The lattice parameter a and band gap of crystals of space group R3m that contain tellurium

The table lists the calculated lattice parameter a and band gap of 14 crystals of space group R3m that contain tellurium, obtained at the optB88-vdW level with CP2K.

```
crystal       a (Å)  band gap (eV)
Ge4PbTe2Se3  4.1945           0.61
Sc2TeSe2     3.9439           0.49
Bi2TeO2      3.9133           0.47
NaGaTe2      5.1387           0.24
GeSb2Te2Se2  4.2348           0.22
GaTe         4.1663           0.16
BiSbTe2Se    4.3533           0.16
Sc2GeSnTe5   4.1797           0.00
ReTeS        3.3669           0.00
HgSnTeSe     4.3788           0.00
NbTe2        3.7532           0.00
CaSiTe3      4.0300           0.00
CuSbTe2      4.4374           0.00
Zn2Cd2TeS3   4.1269           0.00
```

At one end of the range was NaGaTe2, with a lattice parameter a of 5.1387 Å. At the other was ReTeS, with 3.3669 Å. The band gaps did not follow the lattice parameters a in any evident way. Similar lattice parameters a did not mean similar band gaps: Ge4PbTe2Se3 and GeSb2Te2Se2 had 4.1945 Å and 4.2348 Å, but 0.61 eV and 0.22 eV.